Band gaps of crystals that contain sodium

Below are band gaps of 16 crystals that contain sodium. None of the values is measured. They were computed in FLEUR with PBE. Before these calculations, each structure was relaxed with PBEsol. Mean atomic mass is derived from the formula. It is not an output of the calculations.

| crystal | band gap (eV) | mean atomic mass (u) |
|---|---|---|
| Na3LiCl4 (P-43m) | 5.1 | 27 |
| Na2NiO2 (P-3m1) | 0.0 | 27 |
| Na2ScAgF6 (Fm-3m) | 1.9 | 31 |
| NaTiS2 (R-3m) | 0.0 | 34 |
| Na3As (Fm-3m) | 0.3 | 36 |
| NaLaS2 (R-3m) | 2.6 | 57 |
| BaNaP (P-62m) | 0.9 | 64 |
| NaCd (Pmmn) | 0.0 | 68 |
| NaAgHgO2 (I4mm) | 0.0 | 73 |
| Na3LiI4 (P-43m) | 3.9 | 73 |
| Cs2NaYBr6 (Fm-3m) | 4.3 | 86 |
| Na2YBiSb (P4/nmm) | 0.0 | 93 |
| Na2Au2TeSe (P4mm) | 0.0 | 108 |
| NaAu (Fd-3m) | 0.0 | 110 |
| Na2SnPbI6 (P4/mmm) | 0.6 | 113 |
| NaPbI3 (cubic perovskite) | 1.2 | 122 |

There is no clear pattern between the band gap and the mean atomic mass in this data.

PBE band gaps usually come out smaller than measured ones.